# Minimum optical phonon frequency, formation energy and maximum zone-centre phonon frequency without LO shift across crystals that contain aluminium

I ran SevenNet-0 calculations in SevenNet 0.13.0 for 11 crystals that contain aluminium. The table gives their minimum optical phonon frequency, formation energy and maximum zone-centre phonon frequency without LO shift. The mean atomic mass is not a result of the calculations. It follows from the formula.

```
crystal       structure  min. optical phonon at Γ (cm⁻¹)  formation energy (eV/atom)  max. phonon at Γ, no LO shift (cm⁻¹)  mean atomic mass (u)
LaLuAl2O6         P-3m1                               85                      -3.214                                854.53                  46.4
Ba2TaAlO6         Fm-3m                              126                      -3.029                                739.43                  57.9
La2Al3BiO9         Cmmm                             -143                      -2.907                                732.99                  47.4
YScAlN3            Imm2                             -213                      -1.490                                600.70                  33.8
Al3CoNiRh          P3m1                              124                      -0.794                                278.59                  50.2
Al5CoCuPt2Ir         Pm                               44                      -0.779                                367.05                  84.0
Al5Co4Ni           P4/m                              133                      -0.649                                335.96                  42.9
Al6AsP5              R3                              102                      -0.621                                392.95                  32.6
AlAuAsBr            R3m                              -43                      -0.352                                302.93                  94.7
BaSrAl8            Cmmm                               36                      -0.252                                295.23                  44.1
AlIn2SbAs2         Imm2                               49                      -0.239                                303.45                  88.0
```

Maximum zone-centre phonon frequency without LO shift and formation energy mostly move in opposite directions. Where the maximum zone-centre phonon frequency without LO shift is higher, the formation energy is usually lower. Against this, Al6AsP5 has a higher maximum zone-centre phonon frequency without LO shift than Al3CoNiRh (392.95 cm⁻¹ against 278.59 cm⁻¹). Its formation energy, -0.621 eV/atom, is higher than that of Al3CoNiRh, -0.794 eV/atom. The 3 crystals that contain oxygen have a mean formation energy of -3.050 eV/atom. The others average -0.647 eV/atom.

The phonon frequencies are listed in the table. Imaginary frequencies appear there with a negative sign. A structure with such a frequency is not stable in this form.